**Computed elastic constant C33 and volume per atom, crystals that contain selenium**

The table lists the elastic constant C33 and volume per atom of 12 crystals that contain selenium, calculated with SevenNet-0 in SevenNet.

```
crystal,C33 (GPa),volume per atom (Å³)
SrGeTeSe6 (P312),32.5,29.79
Zn6TeSeS4 (P3m1),106.4,22.24
Sc2SeSO (P6_3mc),146.5,18.18
Ti4TeSe3 (P-6m2),191.3,18.17
MgZn5Cd2Se8 (P3m1),93.5,25.59
AlGaIn2Se6 (R3),68.5,24.20
Mg2SeS (P-4m2),66.6,25.02
Mg4Ta2Se9 (P-3c1),75.2,23.54
GaIn2BiSe6 (R3),64.3,26.93
AlInSe3 (R-3),68.1,23.89
Mn5HgSe2S4 (P3m1),70.3,24.46
Be3HgSeS3 (P3m1),124.2,17.27
```

For most crystals, the larger the volume per atom, the lower the elastic constant C33. The trend does not always hold. MgZn5Cd2Se8 has a larger volume per atom than AlInSe3 (25.59 Å³ against 23.89 Å³), yet its elastic constant C33 is higher: 93.5 GPa compared with 68.1 GPa.

The calculations say nothing about whether all of these crystals can be prepared. A number of them are purely hypothetical so far.